## Results for films that contain arsenic: ionisation energy and electron affinity

Using CP2K 2026.2 with PBE+D3(BJ), I obtained the ionisation energy and electron affinity of 17 films that contain arsenic, listed in the table below. I took the geometries from a prior relaxation with PBEsol.

```
crystal	crystal structure	film	ionisation energy (eV)	electron affinity (eV)
Al4SbAsP2(11-20)	R3m	6.0 Å	5.146	5.13
AlGa4AsP4(100)	Imm2	5.8 Å	5.415	5.10
BAs(110)	zinc blende	21.9 Å	4.993	4.70
Ga3In2As4P(100)	I-4m2	6.1 Å	4.919	4.70
Mg2As2O7(110)	C2/m	10.2 Å	7.663	4.47
In5Sb2As3(11-20)	R3m	6.6 Å	4.759	4.46
Al2Ga2SbAs3(11-20)	R3m	10.2 Å	4.891	4.37
Al3AsP2(11-20)	P3m1	7.8 Å	5.585	4.31
AlGa2As3(010)	Imm2	12.1 Å	5.048	4.16
Ga3AsP2(010)	Cm	11.7 Å	5.179	4.13
In5SbAs3P(11-20)	R3m	8.7 Å	4.852	3.95
AlGaInAs3(11-20)	P3m1	8.2 Å	4.953	3.83
In2SbAs(11-20)	R3m	8.9 Å	4.630	3.81
In5As2P3(100)	I-4m2	4.2 Å	5.303	3.65
Mg2AsI(11-20)	R3m	6.6 Å	5.012	3.54
Cd2AsCl(11-20)	R3m	4.4 Å	5.471	3.50
LaZnAgAs2(11-20)	P3m1	8.6 Å	3.784	3.08
```

Of the crystals in the table, Mg2As2O7(110) has the highest ionisation energy (7.663 eV) and LaZnAgAs2(11-20) the lowest (3.784 eV). The ionisation energies show no clear dependence on the electron affinities in this table. Mg2As2O7(110) and In5Sb2As3(11-20) have nearly the same electron affinity (4.47 eV and 4.46 eV), but clearly different ionisation energies (7.663 eV and 4.759 eV).